The density, formation energy and mean nearest-neighbour distance of crystals of four elements

We computed the density, formation energy and mean nearest-neighbour distance of 18 crystals of four elements at the PET-OMat-S level in UPET, and the table gathers the values. The mean atomic mass needs no calculation beyond the formula of each crystal.

| crystal | density (g/cm³) | formation energy (eV/atom) | mean atomic mass (u) | mean nearest-neighbour distance (Å) |
|---|---|---|---|---|
| Rb2SnBr3Cl3 (Fmm2) | 3.39 | -1.514 | 70.6 | 2.8254 |
| SrLaPd4As4 (C2/m) | 7.83 | -0.836 | 95.2 | 2.7009 |
| Au3Pd2Si3Sb2 (P2/m) | 9.88 | -0.035 | 113.2 | 2.6093 |
| TiVSi2Ge2 (C2) | 5.75 | -0.371 | 50.0 | 2.5538 |
| Co2NiCuSn2 (Immm) | 9.03 | 0.066 | 79.6 | 2.5484 |
| Zn4SnTeSe4 (R3m) | 4.52 | -0.419 | 82.4 | 2.5046 |
| Fe6SiGe2Sn3 (P3m1) | 7.49 | -0.044 | 72.0 | 2.4984 |
| Hf2CoPt3Si4 (P-4m2) | 12.06 | -0.749 | 111.3 | 2.4587 |
| GaIn3Sb3N (Pm) | 5.74 | 0.054 | 99.2 | 2.4506 |
| Pt2Sn2SeS7 (Cm) | 5.52 | -0.397 | 77.6 | 2.4463 |
| Zn6TeSe3S2 (C2) | 4.87 | -0.689 | 68.4 | 2.4231 |
| In4As2PN (P1) | 5.45 | -0.063 | 81.8 | 2.4145 |
| Mn2CoNiSi2 (P-3m1) | 6.87 | -0.443 | 47.3 | 2.3633 |
| CoNiMoSi3 (R3m) | 6.02 | -0.252 | 49.6 | 2.3415 |
| ZrHf2CN2 (C2) | 11.13 | -1.584 | 81.4 | 2.2760 |
| GaBAsP (Pmm2) | 4.51 | -0.077 | 46.6 | 2.1614 |
| TiMoCN (P4/mmm) | 7.00 | -0.653 | 42.5 | 2.1383 |
| Si5SnPbC5 (P3) | 5.35 | 0.356 | 43.9 | 1.9986 |

The formation energy and the mean nearest-neighbour distance do not appear to be related in any systematic way here. The formation energy ranges from -1.584 eV/atom for ZrHf2CN2 to 0.356 eV/atom for Si5SnPbC5.